The table below lists the maximum shift of a host atom, defect formation energy and outward shift of the neighbours of 12 point defects in crystals that contain germanium, calculated with rev-vdW-DF2 in VASP 6.6.1.

```
crystal      crystal structure                                              defect  max. shift of a host atom (Å)  defect formation energy (eV)  mean outward shift of neighbours (Å)
GeBi2Sb2Te7              P-3m1                 Sb-on-Bi antisite, cell of 36 atoms                            0.1                          0.23                                -0.050
GeBiSb3Te7                P3m1   Sb-on-Te antisite (site 4 of 7), cell of 36 atoms                            0.1                          0.83                                -0.079
Ge2Sb2Te5                P-3m1                 Te-on-Sb antisite, cell of 36 atoms                            0.1                          0.92                                 0.037
GeBiSbTe4                  R3m                 Te-on-Sb antisite, cell of 28 atoms                            0.1                          0.89                                 0.040
Ge3Sn                     P3m1   Sn-on-Ge antisite (site 5 of 6), cell of 32 atoms                            0.1                          0.15                                 0.106
Ge2BiSbS5                  R3m                 Sb-on-Bi antisite, cell of 36 atoms                            0.2                          0.15                                -0.045
GeSb2Se4                   R3m         Se vacancy (next to 6 Sb), cell of 27 atoms                            0.2                          1.73                                -0.132
GeSb4Te7                 P-3m1   Ge-on-Te antisite (site 4 of 4), cell of 36 atoms                            0.2                          1.51                                -0.201
GeSb2Te3Se                 R3m                        Ge vacancy, cell of 27 atoms                            0.2                          1.16                                -0.047
ScGeSbSe4                  R3m         Se vacancy (next to 3 Sc), cell of 27 atoms                            0.3                          3.81                                 0.041
Sc2Ge2Te5                P-3m1                 Te-on-Sc antisite, cell of 36 atoms                            0.4                          3.14                                 0.189
GeSb2Te3S                  R3m  Ge-on-Te antisite (next to 6 Sb), cell of 28 atoms                            0.5                          1.19                                -0.176
```

There was a general trend in the table for the maximum shift of a host atom to be larger when the defect formation energy was higher. The trend did not hold for the Te-on-Sb antisite in Ge2Sb2Te5 and the Sb-on-Bi antisite in Ge2BiSbS5: the Te-on-Sb antisite in Ge2Sb2Te5 had the higher defect formation energy (0.92 eV, against 0.15 eV for the Sb-on-Bi antisite in Ge2BiSbS5), but its maximum shift of a host atom, 0.1 Å, was smaller than that of the Sb-on-Bi antisite in Ge2BiSbS5, 0.2 Å. Averaged over the 3 crystals that contain selenium, the defect formation energy was 2.23 eV. For the remaining crystals the mean was 1.00 eV. The energies listed are for neutral defects, taking the pure elements as the source and sink of atoms.